### Computed values of Poisson's ratio, Debye temperature, longitudinal speed of sound and density across crystals of space group Cc

Calculations with PET-OMAD-S in UPET were carried out for 6 crystals of space group Cc. The table gives the resulting Poisson's ratio, Debye temperature, longitudinal speed of sound and density.

| crystal | Poisson's ratio | elastic Debye temperature (K) | longitudinal speed of sound (km/s) | density (g/cm³) |
|---|---|---|---|---|
| Al2S3 | 0.189 | 400 | 5.448 | 2.35 |
| Al3As2P | 0.279 | 400 | 6.096 | 3.29 |
| Ga2S3 | 0.191 | 311 | 4.250 | 3.67 |
| In2S3 | 0.256 | 193 | 2.993 | 4.25 |
| ZnCd3HgSe5 | 0.356 | 186 | 3.524 | 6.15 |
| HfSiGeN4 | 0.309 | 494 | 6.355 | 6.98 |

In general, the density is higher where the Poisson's ratio is higher, with some exceptions. One departure from the trend concerns Al3As2P and Ga2S3. With a Poisson's ratio of 0.279, Al3As2P lies above Ga2S3 at 0.191, but its density, 3.29 g/cm³, is lower than that of Ga2S3, 3.67 g/cm³. No crystal in the table exceeds the Poisson's ratio of ZnCd3HgSe5, which is 0.356, and none falls below that of Al2S3, which is 0.189.